We calculated the substitution energy and maximum gap near the Fermi level of 13 tin-doped crystals that contain oxygen with PBE, using the unnamed code. The results are shown in the table below.

```
crystal    crystal structure                                                              defect  substitution energy (eV)  max. gap near the Fermi level (eV)
V2MoO8                     –                                   Sn-doped, sheet, cell of 33 atoms                     5.650                               0.924
Sc2Si2O7                C2/m                                          Sn-doped, cell of 55 atoms                     6.526                               2.290
AlGaIn2O6              P-6m2                                          Sn-doped, cell of 30 atoms                     0.960                               1.391
MgZnO2                 P-4m2                                          Sn-doped, cell of 32 atoms                     1.634                               1.358
MgGa2O4                 Imma                                          Sn-doped, cell of 56 atoms                     2.173                               2.010
LaNbO4                I4_1/a                                          Sn-doped, cell of 24 atoms                     6.592                               3.907
GaInO3                  C2/m                                          Sn-doped, cell of 30 atoms                     1.827                               1.048
LaBiI2O2                   –                                   Sn-doped, sheet, cell of 24 atoms                     0.754                               1.382
Na3VO4                 I-42m                                          Sn-doped, cell of 32 atoms                     6.884                               3.356
AlGaGeO5                  Pc                                          Sn-doped, cell of 32 atoms                     2.347                               2.301
Ca2In2O5                Ima2                                          Sn-doped, cell of 36 atoms                     0.669                               0.771
LiCoO2                  R-3m  Sn-doped, +2% biaxial strain in the (0001) plane, cell of 52 atoms                     0.234                               0.842
AlGa3O6                   R3                                          Sn-doped, cell of 40 atoms                     2.715                               2.545
```

There is a tendency in the table: where the maximum gap near the Fermi level is larger, the substitution energy is usually higher as well. It is a tendency, not a strict law, so some crystals may not follow it. One exception is given by Sn-doped AlGaIn2O6 and Sn-doped V2MoO8, with values of maximum gap near the Fermi level of 1.391 eV and 0.924 eV and values of substitution energy of 0.960 eV and 5.650 eV. Here the crystal with the larger maximum gap near the Fermi level, Sn-doped AlGaIn2O6, has the lower substitution energy. A second exception appears when we compare Sn-doped LaBiI2O2 with Sn-doped GaInO3. The maximum gap near the Fermi level of Sn-doped LaBiI2O2 is 1.382 eV, against 1.048 eV for Sn-doped GaInO3, yet its substitution energy of 0.754 eV is lower than the 1.827 eV of Sn-doped GaInO3. All defects in this section are neutral. Their energies refer to atoms being exchanged with the pure elements.